The values in the table were not taken from experiment but calculated with SevenNet-0+D3(BJ) in SevenNet: they gave the density and volume per atom of 6 crystals of space group Cm that contain oxygen. Unlike the other columns, the mean atomic mass was not calculated but taken from the chemical formula.

<table>
<tr><th>crystal</th><th>density (g/cm³)</th><th>volume per atom (Å³)</th><th>mean atomic mass (u)</th></tr>
<tr><td>HfSnO4</td><td>6.90</td><td>14.490</td><td>60.20</td></tr>
<tr><td>Y2SiGeO7</td><td>4.28</td><td>13.761</td><td>35.50</td></tr>
<tr><td>Sc2SiGeO7</td><td>3.77</td><td>12.105</td><td>27.51</td></tr>
<tr><td>Mg2Zn2SiGeO8</td><td>4.24</td><td>11.408</td><td>29.15</td></tr>
<tr><td>La2SiGeO7</td><td>4.84</td><td>15.302</td><td>44.59</td></tr>
<tr><td>NaLiTaNbO6</td><td>4.29</td><td>15.491</td><td>39.98</td></tr>
</table>

- As a rule, though not without exceptions, the crystals with the higher density were also those with the larger volume per atom.
- Comparing HfSnO4 with NaLiTaNbO6 gave a counterexample. The density of HfSnO4, 6.90 g/cm³, was higher than that of NaLiTaNbO6, 4.29 g/cm³, whereas its volume per atom, 14.490 Å³, was smaller than the 15.491 Å³ found for NaLiTaNbO6.
- We used the relation that density equals the mean atomic mass over the volume per atom. For masses in u and volumes in Å³, the result was multiplied by 1.6605 to obtain g/cm³.
- The crystals Mg2Zn2SiGeO8 and NaLiTaNbO6 had nearly the same density, 4.24 g/cm³ and 4.29 g/cm³, but clearly different volumes per atom, 11.408 Å³ and 15.491 Å³.
- Along the series Sc2SiGeO7 12.105 Å³, Y2SiGeO7 13.761 Å³, La2SiGeO7 15.302 Å³, where one element moved down its group, the volume per atom grew steadily.
- Of all entries, NaLiTaNbO6 had the largest volume per atom (15.491 Å³) and Mg2Zn2SiGeO8 the smallest volume per atom (11.408 Å³).